**Table of mean nearest-neighbour distance, Poisson's ratio and maximum zone-centre phonon frequency without LO shift for crystals of space group P3m1**

The 8 crystals of space group P3m1 in the table are listed with their mean nearest-neighbour distance, Poisson's ratio and maximum zone-centre phonon frequency without LO shift. These were obtained from calculations with MACE-MPA-0+D3(BJ) in MACE 0.3.16. Unlike the other columns, the mean atomic mass is fixed by the chemical formula.

| crystal | mean atomic mass (u) | mean nearest-neighbour distance (Å) | Poisson's ratio | max. phonon at Γ, no LO shift (cm⁻¹) |
|---|---|---|---|---|
| GaBP2 | 35.62 | 2.062 | 0.305 | 545.1 |
| Al4Se3S | 47.11 | 2.411 | 0.258 | 433.9 |
| Al4TeSeS2 | 47.33 | 2.429 | 0.286 | 402.0 |
| Zn3Be2HgS6 | 50.59 | 2.236 | 0.336 | 571.2 |
| GeSeS | 61.22 | 2.467 | 0.311 | 322.9 |
| MgZnCdSe3 | 73.17 | 2.528 | 0.357 | 309.2 |
| CuSbPBr | 74.05 | 2.565 | 0.358 | 232.4 |
| Hg3SeS2 | 124.14 | 2.583 | 0.398 | 263.5 |

Crystals with a higher Poisson's ratio mostly have a higher mean atomic mass as well. An exception: GaBP2, with a higher Poisson's ratio than Al4Se3S (0.305 against 0.258), has a mean atomic mass of 35.62 u, which is lower than the 47.11 u of Al4Se3S. The Poisson's ratio ranges from 0.258 for Al4Se3S to 0.398 for Hg3SeS2.